# Results for crystals that contain oxygen: elastic constant C33, Debye temperature, longitudinal speed of sound and shear modulus

The table below collects the elastic constant C33, Debye temperature, longitudinal speed of sound and shear modulus of 11 crystals that contain oxygen, all of which were calculated with SevenNet-0 in SevenNet.

```
crystal,structure,C33 (GPa),elastic Debye temperature (K),longitudinal speed of sound (km/s),shear modulus (GPa)
SnSiO4,I-4,40,275,3.55,15
CaHgSO,P6_3mc,121,267,4.25,28
CdPbO3,R-3,127,276,4.29,34
HfTaO4,P-4m2,253,340,4.85,54
TiPbSeO2,P4/mmm,148,345,5.01,52
SrCaTa2O6,P4/mmm,350,401,5.94,59
Zn2AlIn3O8,R-3m,240,438,6.03,56
MgZnGeSnO6,R3,198,463,6.14,54
SnO2,P4_2/mnm,340,489,6.40,77
Mg4Zn3NiO8,P3m1,155,446,6.41,38
BaSr2Nb3O9,P4/mmm,307,478,6.70,70
```

The shear modulus and the elastic constant C33 broadly move together in this set, so that crystals with a higher shear modulus mostly show a higher elastic constant C33 as well. The comparison between TiPbSeO2 and Mg4Zn3NiO8 does not fit this picture. The shear modulus of TiPbSeO2 is 52 GPa, higher than the 38 GPa of Mg4Zn3NiO8, but the elastic constant C33 of TiPbSeO2 is lower, at 148 GPa compared with 155 GPa. Of all the crystals listed, SnO2 shows the highest shear modulus (77 GPa), while the lowest shear modulus belongs to SnSiO4 (15 GPa).